### Computed band gap on the k-point mesh and maximum atomic spin moment for crystals that contain oxygen

Calculated with r2SCAN in VASP 6.6.1, the band gap on the k-point mesh and maximum atomic spin moment of 14 crystals that contain oxygen are summarized in the following table. The crystal structures used here had previously been relaxed with PBE+U. Zero stands for any gap under 0.1 eV. Only the mean atomic mass is derived from the formula, not from the calculations.

```
crystal	gap on the k-point mesh (eV)	max. spin moment of an atom (μB)	mean atomic mass (u)
CsRbCrO3 (Cmce)	1.31	1.8	53.1
Ta2Mn2FeO8 (C2/c)	0.79	4.5	50.4
NaVAsO4 (R-3)	0.74	2.5	30.4
Rb2V4O9 (P4_2/m)	1.30	1.1	34.6
MnAgGe2O6 (P2)	0.43	3.8	40.4
Cr8AgO13 (R-3)	0.00	2.8	33.3
CaCr2Ni2O8 (P1)	0.00	1.6	30.0
MnZnSi2O6 (C2/c)	2.42	4.6	27.2
MnTl2C2O6 (R-3)	2.56	4.6	53.1
MnCoP2O8 (P2_1/m)	0.30	3.7	25.3
V9Ag3O16 (P-4m2)	0.00	1.9	37.1
SrMn4O9 (Pmmn)	0.24	3.0	32.2
MnRuPb2O6 (I4/m)	0.00	3.7	66.6
Cs4NiO3 (P-1)	0.94	1.4	79.8
```

The 3 crystals that contain silver have a mean band gap on the k-point mesh of 0.14 eV, compared with 0.96 eV for the rest. No clear relation between maximum atomic spin moment and band gap on the k-point mesh is apparent in this table.